## Table of volume per atom and lattice parameter c for crystals of space group Pmm2 that contain mercury

We calculated the volume per atom and lattice parameter c of 10 crystals of space group Pmm2 that contain mercury. The method was PBEsol, and the program was the unnamed code. The results are in the table. No calculation was needed for the mean atomic mass. The formula fixed it.

```
crystal	volume per atom (Å³)	mean atomic mass (u)	c (Å)
AgAuHg2	18.8	176.50	5.18
Zr3Ag3Hg2	19.5	124.81	5.35
ZnHgSeS	23.7	94.25	5.81
Hg4SeS3	26.2	122.19	5.94
CdHgSeS	26.7	106.01	5.97
Zn2Hg2Te3S	28.6	118.35	6.13
ZnHg3Te3S	30.3	135.25	6.24
Mg3HgTe3S	30.8	86.05	6.19
CdHgTeSe	31.3	129.89	6.28
Cd3HgTe3S	31.7	119.08	6.28
```

- Cd3HgTe3S had the largest volume per atom in the table, 31.7 Å³. AgAuHg2 had the smallest, 18.8 Å³.
- Lattice parameter c and volume per atom tended to rise together. A larger lattice parameter c usually came with a larger volume per atom.
- ZnHg3Te3S went against this. Its lattice parameter c was larger than that of Mg3HgTe3S (6.24 Å against 6.19 Å). Yet its volume per atom was smaller: 30.3 Å³ against 30.8 Å³.
- The mean volume per atom was 30.5 Å³ for the 5 crystals that contain tellurium. It was 23.0 Å³ for all other crystals.

A calculation of this kind says nothing on whether a crystal can be made. Some of these are known only on paper.